Table of band gap and volume per atom for crystals of space group P3m1 that contain arsenic

Calculated values, optB86b-vdW in VASP: band gap and volume per atom for 7 crystals of space group P3m1 that contain arsenic, one row per crystal.

| crystal | band gap (eV) | volume per atom (Å³) |
|---|---|---|
| B3SbAs2 | 0.7 | 15.371 |
| B3BiAs2 | 0.3 | 16.058 |
| Ga6SbAs3P2 | 0.0 | 23.243 |
| Al6SbAs3P2 | 0.5 | 23.347 |
| GaIn2AsP2 | 0.2 | 25.050 |
| In6SbAs3P2 | 0.0 | 28.983 |
| Ga2In4Sb5As | 0.0 | 32.327 |

As a rough rule, a larger band gap comes with a smaller volume per atom in these crystals. Compare GaIn2AsP2 and Ga6SbAs3P2. The band gap of GaIn2AsP2 is larger (0.2 eV against 0.0 eV), and still its volume per atom is larger (25.050 Å³ against 23.243 Å³). The 3 crystals that contain indium have a mean band gap of 0.1 eV, the others one of 0.4 eV.